# Computed ionisation energy and minimum direct gap of films with (100) faces

Below are 11 films with (100) faces. Their ionisation energy and minimum direct gap come from PBE calculations carried out in SIESTA 5.4.2. A relaxation with PBEsol preceded these calculations and fixed the structures.

| crystal | crystal structure | film | ionisation energy (eV) | minimum direct gap (eV) |
|---|---|---|---|---|
| Sc2O3(100) | C2/m | 22.6 Å | 6.304 | 3.792 |
| ZnSiN2(100) | Pna2_1 | 5.2 Å | 5.503 | 2.626 |
| Zn5Te2S3(100) | C2 | 4.5 Å | 5.724 | 2.572 |
| RbLiS(100) | P4/nmm | 10.9 Å | 3.623 | 2.525 |
| MgSiN2(100) | Pna2_1 | 10.6 Å | 4.589 | 2.364 |
| Al3In2P5(100) | Imm2 | 4.0 Å | 5.714 | 2.079 |
| GaInO3(100) | C2/m | 6.4 Å | 6.684 | 2.022 |
| SiGe(100) | Imm2 | 5.9 Å, H-capped | 4.707 | 1.552 |
| Si3GeSn2(100) | Imm2 | 4.1 Å, H-capped | 4.841 | 1.534 |
| Sr2LiReO6(100) | I4/m | 11.0 Å | 5.337 | 0.664 |
| GeSnO4(100) | Pmn2_1 | 7.7 Å | 6.444 | 0.367 |

In this table, the minimum direct gap and the ionisation energy show no clear relation. Averaged over the 4 crystals that contain oxygen, the ionisation energy is 6.192 eV. For the remaining crystals the mean is 4.957 eV.